For 10 point defects in crystals that contain aluminium, the table gives the defect formation energy and gap between filled and empty levels as PBE calculations in Quantum ESPRESSO yield them.

```
crystal,crystal structure,defect,defect formation energy (eV),gap between filled and empty levels (eV)
AlGaIn2P4,R3m,"P vacancy (next to 1 Ga and 3 In), cell of 31 atoms",2.2,0.00
AlGa2In3N6,Cm,"Ga vacancy (site 1 of 2), cell of 35 atoms",6.9,0.05
Al3GaO6,Cm,"Al vacancy (site 1 of 3), cell of 29 atoms",11.7,0.03
ScAlGa2O6,Cm,"Ga vacancy (site 2 of 2), cell of 29 atoms",8.5,0.28
ScAlGa2N4,P3m1,"Al-on-Ga antisite (site 1 of 2), cell of 32 atoms",-1.8,2.51
AlAs,wurtzite,"As vacancy, cell of 47 atoms",4.1,0.09
AlGaInN3,P3m1,"In-on-Ga antisite, −1.5% biaxial strain in the (0001) plane, cell of 24 atoms",1.6,0.74
Al3As2P,Cm,"As vacancy (site 3 of 4), cell of 35 atoms",4.0,0.03
MgAl4CdO8,F-43m,"O vacancy (next to 3 Al and 1 Mg), cell of 27 atoms",6.5,1.78
Al2Ga2GeO8,C2/m,"Ge-on-Ga antisite, cell of 26 atoms",2.4,0.00
```

The 3 crystals that contain nitrogen have a mean gap between filled and empty levels of 1.10 eV, the others one of 0.32 eV. The gap between filled and empty levels and the defect formation energy show no clear relation in this table. The defects are neutral, and their energies refer to atoms exchanged with the pure elements.